For 6 crystals of two elements, density of states near the Fermi level and Fermi velocity were calculated with PBEsol+D3(BJ), using Quantum ESPRESSO. The results are tabulated below. All structures were relaxed with PBEsol before these calculations. Unlike the other columns, mean atomic mass is fixed by the formula.

```
crystal               DOS within 0.2 eV of the Fermi level (states/eV per atom)  mean Fermi velocity (×10⁵ m/s)  mean atomic mass (u)
LiAu2 (CdI2 type)                                                           0.3                          11.953                   134
Ag3Au (Cu3Au type)                                                          0.3                          10.749                   130
LiAg2 (CdI2 type)                                                           0.3                          11.237                    74
LiCu2 (CdI2 type)                                                           0.3                           9.359                    45
In2Au (antifluorite)                                                        0.3                          11.454                   142
CuO (P4_2/mmc)                                                              0.5                           3.056                    40
```

The highest Fermi velocity in the table belongs to LiAu2 (11.953 ×10⁵ m/s), the lowest to CuO (3.056 ×10⁵ m/s). In most pairs of crystals, the one with the higher mean atomic mass also has the higher Fermi velocity. Ag3Au and LiAg2 go against this tendency. Ag3Au has the higher mean atomic mass (130 u against 74 u), yet its Fermi velocity is lower: 10.749 ×10⁵ m/s against 11.237 ×10⁵ m/s.